**Crystals of space group Cmmm: calculated Poisson's ratio, transverse speed of sound, Young's modulus and longitudinal speed of sound**

The table that follows reports the Poisson's ratio, transverse speed of sound, Young's modulus and longitudinal speed of sound of 14 crystals of space group Cmmm, each calculated with MACE-MPA-0 in MACE.

| crystal | Poisson's ratio | transverse speed of sound (km/s) | Young's modulus (GPa) | longitudinal speed of sound (km/s) |
|---|---|---|---|---|
| SnPb5Se2S4 | 0.305 | 1.731 | 55.92 | 3.269 |
| Ca8Bi4SO | 0.217 | 2.384 | 66.58 | 3.963 |
| CaZn4Cu | 0.267 | 2.407 | 85.92 | 4.268 |
| In3Ni2Au | 0.310 | 2.012 | 99.70 | 3.836 |
| Fe4PdRu | 0.376 | 2.345 | 136.71 | 5.269 |
| CrIn2TeO8 | 0.310 | 3.281 | 171.34 | 6.259 |
| Ba3Zr2HfO9 | 0.256 | 3.656 | 223.59 | 6.382 |
| Fe7NiPt8 | 0.318 | 2.387 | 223.65 | 4.618 |
| NaLaHf2O6 | 0.264 | 3.426 | 224.64 | 6.053 |
| Ni3Pd | 0.307 | 3.011 | 228.15 | 5.706 |
| BaSrHf2O6 | 0.246 | 3.479 | 234.29 | 5.994 |
| ZrHfCo4Si4 | 0.273 | 3.649 | 257.08 | 6.534 |
| FeCo5Pt6 | 0.300 | 2.626 | 276.92 | 4.910 |
| HfSiGeSnO8 | 0.268 | 4.107 | 292.12 | 7.291 |

In general, the Young's modulus is higher where the transverse speed of sound is higher, although the trend is not strict. An exception is Ba3Zr2HfO9: its transverse speed of sound is higher than that of FeCo5Pt6 (3.656 km/s against 2.626 km/s), yet its Young's modulus is lower (223.59 GPa against 276.92 GPa).